# Table of maximum atomic spin moment and band gap on the k-point mesh for crystals that contain vanadium

Calculations with PBE+U in VASP give the maximum atomic spin moment and band gap on the k-point mesh of the 8 crystals that contain vanadium shown in the table. Gaps under 0.1 eV are given as zero.

```
crystal      structure  max. spin moment of an atom (μB)  gap on the k-point mesh (eV)
V3Ag2SnO8           Cc                               1.9                          1.12
K2Na2V2O7     P6_3/mmc                               0.0                          3.04
NaLiV3O7          Fmmm                               1.0                          1.53
V3Ga2InO9         P2_1                               1.9                          0.82
Rb2VF5            Cmcm                               1.9                          2.51
VCoAg2O4          P2/c                               2.7                          0.61
Na3V2MnO6          P-1                               4.0                          0.90
Ba5Nb2V2O15      P-3m1                               0.0                          2.56
```

Of all entries, K2Na2V2O7 has the largest band gap on the k-point mesh (3.04 eV) and VCoAg2O4 the smallest (0.61 eV). In general, the larger the band gap on the k-point mesh, the smaller the maximum atomic spin moment, although the trend is not strict. An exception: Rb2VF5 has a larger band gap on the k-point mesh than NaLiV3O7 (2.51 eV and 1.53 eV), but the maximum atomic spin moment of Rb2VF5, 1.9 μB, is larger than that of NaLiV3O7, 1.0 μB.